The following table collects maximum zone-centre phonon frequency without LO shift, density and volume per atom for 10 crystals of three elements. These are calculated values, obtained with PBE using the unnamed code.

```
crystal	structure	max. phonon at Γ, no LO shift (cm⁻¹)	density (g/cm³)	volume per atom (Å³)
Mg4V2O9	P-3c1	770.5	3.71	10.228
La2Si2O7	Fd-3m	650.6	5.80	11.602
TiPtSi2	Pmc2_1	445.2	8.29	14.974
Pb4SeS3	Cmmm	210.4	7.48	27.848
Sn2PbP2	P-4m2	180.9	6.59	25.517
TiReSi	P-62m	470.4	10.02	14.476
MgCdSe2	R3m	268.0	4.32	28.305
LaCo2Si2	I4/mmm	370.1	6.44	16.139
Mn2AlGa	Pmmm	317.6	6.44	13.310
HfV3O8	Immm	724.9	5.96	10.662
```

The volume per atom and the maximum zone-centre phonon frequency without LO shift tend to move in opposite directions: where the volume per atom is larger, the maximum zone-centre phonon frequency without LO shift is mostly lower. We should not read too much into this tendency. For TiPtSi2 the volume per atom is 14.974 Å³ and for Mn2AlGa it is 13.310 Å³, so TiPtSi2 has the larger volume per atom. Its maximum zone-centre phonon frequency without LO shift, however, is higher, at 445.2 cm⁻¹ against 317.6 cm⁻¹.